The table below summarises the distance to the site's neighbours and change in volume per atom of 9 gallium-doped crystals. All values were obtained from r2SCAN calculations performed in the unnamed plane-wave code.

| crystal | crystal structure | defect | mean distance to neighbours (Å) | change in volume (%) |
|---|---|---|---|---|
| Ag2HgSnTe2Se2 | Fmm2 | Ga-doped, cell of 32 atoms | 2.54 | -1.8 |
| B4C | R-3m | Ga-doped, cell of 60 atoms | 1.82 | 1.4 |
| Si3Sn | P-4m2 | Ga-doped, +1.6% biaxial strain in the (001) plane, cell of 32 atoms | 2.47 | 0.2 |
| PtSb2 | Pa-3 | Ga-doped, cell of 48 atoms | 2.67 | -0.4 |
| MgZnTe2 | R3m | Ga-doped, cell of 32 atoms | 2.80 | 1.3 |
| Si3SnC4 | P-43m | Ga-doped, cell of 64 atoms | 2.01 | -0.8 |
| Si4GeC3 | Pm | Ga-doped, cell of 32 atoms | 2.12 | 0.6 |
| Mg3Zn5O8 | Cm | Ga-doped, cell of 32 atoms | 1.88 | 0.9 |
| Pt2Si3 | P6_3/mmc | Ga-doped, cell of 40 atoms | 2.68 | 0.3 |

The largest distance to the site's neighbours in the table belongs to Ga-doped MgZnTe2 (2.80 Å), and the smallest to Ga-doped B4C (1.82 Å). For the crystals listed, knowledge of the change in volume per atom gives little indication of the distance to the site's neighbours. A mean distance to the site's neighbours of 1.98 Å is obtained for the 3 crystals that contain carbon, as opposed to 2.51 Å for the rest of the set.